**Computed work function, mean nearest-neighbour distance and density of states near the Fermi level for films that contain tantalum**

The table reports work function, mean nearest-neighbour distance and density of states near the Fermi level for 14 films that contain tantalum. These values were not measured but calculated, with PBEsol in Quantum ESPRESSO.

\begin{tabular}{lrrrrr}
\hline
crystal & crystal structure & film & work function (eV) & mean nearest-neighbour distance (Å) & DOS within 0.2 eV of the Fermi level (states/eV per atom) \\
\hline
Ti4Ta2Ni3(111) & – & 10 Å, Ta at the surface & 3.513 & 2.4691 & 1.9 \\
Ti3Ta2(0001) & – & 12 Å, Ta at the surface & 5.004 & 2.8482 & 1.6 \\
TaW3(010) & Cmmm & 4.5 Å & 4.742 & 2.6006 & 1.2 \\
Ta3Si4Ge2(001) & C222 & 6.6 Å & 4.285 & 2.6012 & 0.8 \\
TaW(010) & Cmme & 11.5 Å & 4.919 & 2.7241 & 0.8 \\
Ta2NbRu3(110) & P4/mmm & 6.4 Å & 4.623 & 2.6298 & 0.7 \\
TiTa2C3(10-10) & P-3m1 & 5.4 Å & 4.501 & 2.0127 & 0.6 \\
Ta3NbC2(10-10) & – & 11 Å, Nb at the surface & 3.294 & 2.1458 & 0.6 \\
TaN(11-20) & WC type & 5.8 Å & 4.426 & 2.1009 & 0.6 \\
TaMoCN(11-20) & P3m1 & 4.4 Å & 4.119 & 2.0870 & 0.4 \\
Zr2TaC3(10-10) & P-3m1 & 8.4 Å & 3.611 & 2.1571 & 0.4 \\
TaNb3O8(100) & Cmmm & 6.9 Å & 4.006 & 1.9537 & 0.4 \\
TaNbN2(010) & Pmm2 & 13.2 Å & 4.345 & 2.1639 & 0.4 \\
TaB(001) & – & 8 Å, Ta at the surface & 3.735 & 2.0679 & 0.3 \\
\hline
\end{tabular}

In most cases, the density of states near the Fermi level is higher where the mean nearest-neighbour distance is larger. One deviation is seen for TaW(010) compared with Ti4Ta2Ni3(111): the mean nearest-neighbour distance is larger for TaW(010) (2.7241 Å) than for Ti4Ta2Ni3(111) (2.4691 Å), whereas the density of states near the Fermi level of TaW(010) (0.8 states/eV per atom) is lower than that of Ti4Ta2Ni3(111) (1.9 states/eV per atom).